**Crystals of space group P6_3/m and their calculated volume per atom and density**

The following table holds calculated values. It gives the volume per atom and density for 12 crystals of space group P6_3/m. The calculations used MACE-MPA-0 in MACE. The formula of each crystal gives its mean atomic mass. No calculation is involved in that value.

| crystal | volume per atom (Å³) | density (g/cm³) | mean atomic mass (u) |
|---|---|---|---|
| Ga2P3H3O9 | 12.33 | 3.00 | 22.3 |
| Si3N4 | 10.58 | 3.14 | 20.0 |
| YH3O3 | 8.82 | 3.76 | 20.0 |
| LaH3O3 | 10.39 | 4.34 | 27.1 |
| Sr3MnN3 | 19.30 | 4.42 | 51.4 |
| PrH3O3 | 10.14 | 4.49 | 27.4 |
| LaBr3 | 32.38 | 4.85 | 94.7 |
| Ge3N4 | 12.66 | 5.13 | 39.1 |
| Ba3FeN3 | 23.15 | 5.22 | 72.8 |
| Y3Cu2 | 24.21 | 5.40 | 78.8 |
| Sn3N4 | 17.07 | 5.73 | 58.9 |
| Ta3Te4 | 25.83 | 9.67 | 150.5 |

Where the mean atomic mass is higher, the volume per atom is usually larger too. PrH3O3 and Ga2P3H3O9 go against this tendency. The mean atomic mass of PrH3O3 is higher, at 27.4 u against 22.3 u. Yet its volume per atom is smaller, at 10.14 Å³ against 12.33 Å³. The volume per atom ranges from 8.82 Å³ for YH3O3 to 32.38 Å³ for LaBr3.